Reading a table of crystals that contain zirconium: mean nearest-neighbour distance and formation energy

Consider the following 16 crystals that contain zirconium. Their mean nearest-neighbour distance and formation energy were calculated using GPAW at the PBEsol level, and the results are given in the table.

```
crystal,mean nearest-neighbour distance (Å),formation energy (eV/atom)
ZrTiSi2O8 (I-4m2),1.7081,-2.9983
Zr3GeO8 (P2/m),2.0036,-3.0037
Zr5SiN8 (F-43m),2.0069,-1.4572
ZrHfO4 (P2_1/c),2.0884,-3.4918
BaSrZrGeO6 (F-43m),2.1175,-2.8733
ZrAlMo4N6 (P-3m1),2.1321,-0.8140
ZrNbO4 (R-3m),2.1410,-2.9499
Zr3SnO8 (Pm-3m),2.1915,-2.9824
ZrHfCd2O6 (P4/mmm),2.2068,-2.1840
Sr3Zr2HfO9 (Cmmm),2.2297,-3.3516
ZrHfWC3 (P3m1),2.2440,-0.6620
Zr3C2N (P6_322),2.3074,-1.1412
Zr3Fe4Sb2 (P-62m),2.4818,-0.3993
Zr2HfPb3S9 (Cmmm),2.5525,-0.9809
ZrMoGe2 (R-3m),2.5845,-0.2246
SrZrZn6Ge3 (P-6),2.5971,-0.2850
```

As a general tendency, where the formation energy is higher, the mean nearest-neighbour distance is larger too. Compare Zr5SiN8 with Sr3Zr2HfO9: Zr5SiN8 has the higher formation energy, -1.4572 eV/atom as against -3.3516 eV/atom, and yet its mean nearest-neighbour distance (2.0069 Å) is smaller than that of Sr3Zr2HfO9 (2.2297 Å).

The 8 crystals that contain oxygen have a mean formation energy of -2.9794 eV/atom, while the others average -0.7455 eV/atom. The highest formation energy in the table belongs to ZrMoGe2, at -0.2246 eV/atom, and the lowest to ZrHfO4, at -3.4918 eV/atom. Although ZrTiSi2O8 and ZrNbO4 share practically the same formation energy (-2.9983 eV/atom, -2.9499 eV/atom), their mean nearest-neighbour distances of 1.7081 Å and 2.1410 Å are clearly apart.

It should be borne in mind that such calculations cannot tell us whether every one of these crystals can be made. Some exist only on paper.